### The mean nearest-neighbour distance and formation energy of crystals of space group C2/m

The table lists 15 crystals of space group C2/m with their mean nearest-neighbour distance and formation energy. All values were calculated with r2SCAN in VASP 6.6.1.

```
crystal	mean nearest-neighbour distance (Å)	formation energy (eV/atom)
HfTi2WO8	1.98	-3.098
HfSnO4	2.05	-2.852
Mg2Zn2SiSnO8	1.90	-2.299
Y2Cu3BiO6	1.94	-2.073
Li2CO3	1.54	-1.951
Sc5InN6	2.23	-1.816
Ti3Al2N5	2.04	-1.681
Ta2Nb2V3N7	2.06	-1.145
Ti4Ta3VC8	2.17	-0.906
Cd4PbS5	2.72	-0.701
CaAsP2	2.42	-0.683
CdPb3Se4	2.94	-0.663
Ta2Nb3P5	2.47	-0.631
KAu3S2	2.47	-0.389
Na6ZnSn2	2.96	-0.230
```

Na6ZnSn2 has the largest mean nearest-neighbour distance in the table, 2.96 Å. Li2CO3 has the smallest, 1.54 Å. Crystals with a higher formation energy mostly have a larger mean nearest-neighbour distance as well. Compare Li2CO3 with HfTi2WO8. The formation energy is -1.951 eV/atom for Li2CO3 and -3.098 eV/atom for HfTi2WO8. The mean nearest-neighbour distance is 1.54 Å for Li2CO3 and 1.98 Å for HfTi2WO8, so it is smaller for the crystal with the higher formation energy.